Calculated values of the bulk modulus and transverse speed of sound for 11 crystals that contain indium are summarized below. The calculations used PET-MAD-S 1.6 as implemented in UPET 0.3.1.

| crystal | bulk modulus (GPa) | transverse speed of sound (km/s) |
|---|---|---|
| Ti6AlInC2 (Fm-3m) | 149.3 | 3.79 |
| Lu4AlGaIn4N10 (Pm) | 194.8 | 3.15 |
| Al2In2Se3S3 (C2) | 80.4 | 2.52 |
| AlIn2As3 (I-4m2) | 60.7 | 2.44 |
| In4AsP3 (Cm) | 62.7 | 2.42 |
| In4Sb3As (P-43m) | 45.8 | 1.91 |
| In3AsP2 (C222) | 61.5 | 2.35 |
| ScAlIn2N4 (I-42m) | 152.8 | 3.54 |
| Al2InSbN4 (Pm) | 137.7 | 2.58 |
| GaInP2 (Cm) | 71.1 | 2.98 |
| Al3GaIn2P6 (Cm) | 75.2 | 3.37 |

The bulk modulus ranges from 45.8 GPa for In4Sb3As to 194.8 GPa for Lu4AlGaIn4N10. The transverse speed of sound and the bulk modulus broadly rise together: a higher transverse speed of sound usually goes with a higher bulk modulus.

Ti6AlInC2 runs against this trend. Its transverse speed of sound is higher than that of Lu4AlGaIn4N10 (3.79 km/s against 3.15 km/s), yet its bulk modulus is lower (149.3 GPa against 194.8 GPa). A mean bulk modulus of 161.8 GPa is found for the 3 crystals that contain nitrogen, compared with 75.8 GPa for the rest.